**Volume per atom and density across a set of crystals of space group C2**

Calculated values of volume per atom and density for 8 crystals of space group C2 are collected in the table. The calculations used PBE+D3(BJ) in the unnamed code. Mean atomic masses are taken from the formula and are not results of the calculations.

```
crystal     volume per atom (Å³)  mean atomic mass (u)  density (g/cm³)
Te11Se                      31.5                123.55              6.5
Te5Se                       30.8                119.50              6.4
TeSe                        28.1                103.29              6.1
NbI2O                       26.7                 90.68              5.6
Se2S                        23.9                 63.33              4.4
SeS2                        23.7                 47.70              3.3
Bi4S3O3                     20.7                 98.01              7.8
Li3AlGa2S6                  18.6                 31.63              2.8
```

The density is highest for Bi4S3O3 (7.8 g/cm³) and lowest for Li3AlGa2S6 (2.8 g/cm³). A tendency is clear: where the density is higher, the mean atomic mass is mostly higher too.

Against the trend, the mean atomic mass of Bi4S3O3 (98.01 u) is lower than that of Te5Se (119.50 u), even though the density of Bi4S3O3 is higher, 7.8 g/cm³ against 6.4 g/cm³. The volume per atom explains it. For Te5Se it is 30.8 Å³, for Bi4S3O3 only 20.7 Å³. With density given by mean atomic mass over volume per atom, the extra room in Te5Se makes it the less dense crystal even though its atoms are heavier.